### Crystals that contain tin compared by mean nearest-neighbour distance and formation energy

In this section we look at 6 crystals that contain tin, whose mean nearest-neighbour distance and formation energy were calculated with PET-OMat-S in UPET and are given in the table below. The mean atomic mass listed in the table follows from the formula of each crystal and does not depend on the calculations.

<table>
<tr><th>crystal</th><th>mean nearest-neighbour distance (Å)</th><th>formation energy (eV/atom)</th><th>mean atomic mass (u)</th></tr>
<tr><td>Au5Sn (R32)</td><td>2.943</td><td>−0.06</td><td>184</td></tr>
<tr><td>In4Au3Sn (P4mm)</td><td>3.065</td><td>−0.10</td><td>146</td></tr>
<tr><td>CsSnBr3 (cubic perovskite)</td><td>3.195</td><td>−1.37</td><td>98</td></tr>
<tr><td>MgSnTeSe (R3m)</td><td>2.923</td><td>−0.66</td><td>87</td></tr>
<tr><td>MgMn6Sn6 (P6/mmm)</td><td>2.753</td><td>−0.03</td><td>82</td></tr>
<tr><td>TiV3SnC3 (P3m1)</td><td>2.058</td><td>0.47</td><td>44</td></tr>
</table>

We can see a general tendency here: where the formation energy is higher, the mean nearest-neighbour distance is mostly smaller. The tendency does not hold for Au5Sn and MgSnTeSe. With a higher formation energy (−0.06 eV/atom against −0.66 eV/atom), Au5Sn still has a larger mean nearest-neighbour distance (2.943 Å against 2.923 Å). In the table, TiV3SnC3 has the highest formation energy and CsSnBr3 the lowest, with values of 0.47 eV/atom and −1.37 eV/atom respectively.